# Calculated Drude plasma energy and basal-plane phonon-limited resistivity at 300 K for crystals of space group I4mm

Here are 15 crystals of space group I4mm with their Drude plasma energy and basal-plane phonon-limited resistivity at 300 K. The values come from PBEsol calculations run in the unnamed plane-wave code.

\begin{tabular}{lrr}
\hline
crystal & Drude plasma energy (eV) & basal-plane phonon-limited resistivity at 300 K (μΩ cm) \\
\hline
BaAl2AuGe & 3.77 & 19.9 \\
CaZn3Ga & 6.74 & 12.9 \\
SrIrGe3 & 4.05 & 29.3 \\
SnAs & 7.23 & 7.0 \\
SnSb & 7.11 & 8.3 \\
BaCuSn3 & 4.61 & 12.3 \\
SnP & 7.46 & 5.6 \\
TiAlIr & 3.29 & 55.2 \\
CaIrSi3 & 4.41 & 32.7 \\
BaIn2AuGe & 4.29 & 18.7 \\
BaAuSi2Ge & 4.92 & 12.4 \\
AlNiAg & 6.64 & 7.1 \\
LaRuSi3 & 4.21 & 27.3 \\
BaCuGe3 & 4.88 & 9.6 \\
BaAl3Cu & 4.91 & 20.4 \\
\hline
\end{tabular}

The highest Drude plasma energy belongs to SnP (7.46 eV), the lowest to TiAlIr (3.29 eV). There is a rough inverse trend. A higher Drude plasma energy usually comes with a lower basal-plane phonon-limited resistivity at 300 K. Compare CaIrSi3 and BaAl2AuGe: CaIrSi3 has a Drude plasma energy of 4.41 eV and BaAl2AuGe one of 3.77 eV, so CaIrSi3 has the higher Drude plasma energy. Its basal-plane phonon-limited resistivity at 300 K is higher, though: 32.7 μΩ cm for CaIrSi3, 19.9 μΩ cm for BaAl2AuGe. Splitting the table: 4 crystals contain tin, and their mean Drude plasma energy is 6.60 eV, against 4.74 eV for the remaining ones. SnP 7.46 eV, SnAs 7.23 eV, SnSb 7.11 eV: a step down the group each time, and each time a drop in the Drude plasma energy.

Keep in mind that some of these crystals exist only on paper. Calculations of this kind don't show which ones can be made.